The table lists electron affinity, ionisation energy and band gap for 13 films that contain sulfur. All values were calculated with PW91 in VASP. The crystal structures had been relaxed beforehand with PBEsol.

| crystal | crystal structure | film | electron affinity (eV) | ionisation energy (eV) | band gap (eV) |
|---|---|---|---|---|---|
| CdPb2SeS2(10-10) | P-3m1 | 14.2 Å | 4.0 | 4.833 | 0.82 |
| Al2S3(10-10) | R-3c | 5.2 Å | 3.7 | 6.698 | 2.97 |
| Sn2TeS(11-20) | R-3m | 8.5 Å | 3.9 | 4.521 | 0.66 |
| LiGaS2(10-10) | P-3m1 | 12.2 Å | 4.9 | 6.309 | 1.45 |
| Cu2GeS3(010) | Cc | 16.7 Å | 4.7 | 5.106 | 0.45 |
| CdHgS2(11-20) | P3m1 | 4.2 Å | 4.0 | 5.893 | 1.89 |
| MgHg2SeS2(100) | I-4m2 | 8.4 Å | 4.6 | 5.671 | 1.08 |
| CdHgTeS(11-20) | P3m1 | 6.5 Å | 4.0 | 5.484 | 1.50 |
| SnPbTeS(11-20) | R3m | 6.5 Å | 4.0 | 4.387 | 0.37 |
| MgS(110) | rock salt | 11.0 Å | 3.3 | 5.132 | 1.80 |
| ZnHgSeS(11-20) | P3m1 | 6.0 Å | 4.2 | 5.797 | 1.62 |
| Al2CS(11-20) | R3m | 6.9 Å | 3.8 | 4.884 | 1.13 |
| Pb3TeSeS(11-20) | P3m1 | 10.9 Å | 4.0 | 4.583 | 0.63 |

The band gap ranges from 0.37 eV for SnPbTeS(11-20) to 2.97 eV for Al2S3(10-10). Crystals with a higher ionisation energy mostly have a larger band gap as well. The rule has exceptions.

The tendency fails for LiGaS2(10-10) and MgS(110). The ionisation energy is 6.309 eV for LiGaS2(10-10) and 5.132 eV for MgS(110). The band gap is 1.45 eV for LiGaS2(10-10) and 1.80 eV for MgS(110), so that of LiGaS2(10-10) is smaller. Compare Cu2GeS3(010) and MgS(110). Their ionisation energy is almost equal: 5.106 eV and 5.132 eV. Their band gap is not: 0.45 eV and 1.80 eV.